For 11 films with (11-20) faces that contain copper, the work function and surface energy were calculated with PBEsol using GPAW, and the results are collected in the table below.

| crystal | crystal structure | film | work function (eV) | surface energy (J/m²) |
|---|---|---|---|---|
| Al3CuAg(11-20) | P3m1 | 6.3 Å | 4.548 | 0.995 |
| ZnCuTe2(11-20) | P3m1 | 6.2 Å | 5.288 | 0.436 |
| Hf2CoCuGe2(11-20) | R3m | 6.2 Å | 4.332 | 2.230 |
| Al4CuRu(11-20) | R-3m | 8.2 Å | 4.476 | 1.521 |
| Al2Cu(11-20) | CdI2 type | 5.7 Å | 4.456 | 1.236 |
| CrCuS2(11-20) | R3m | 5.2 Å | 4.989 | 0.784 |
| Cu2SeBr(11-20) | R3m | 3.9 Å | 5.444 | 0.328 |
| AlCuAg(11-20) | P3m1 | 7.0 Å | 4.259 | 1.215 |
| ZnCuS2(11-20) | P3m1 | 3.7 Å | 5.830 | 0.491 |
| Al3NiCu(11-20) | P3m1 | 4.1 Å | 4.691 | 1.575 |
| TaCu(11-20) | R-3m | 8.3 Å | 3.803 | 2.177 |

As the work function becomes larger, the surface energy mostly becomes lower, with some exceptions. Al3NiCu(11-20) and AlCuAg(11-20) go against this tendency. The work function is larger for Al3NiCu(11-20) (4.691 eV) than for AlCuAg(11-20) (4.259 eV), whereas the surface energy of Al3NiCu(11-20), 1.575 J/m², is higher than that of AlCuAg(11-20), 1.215 J/m².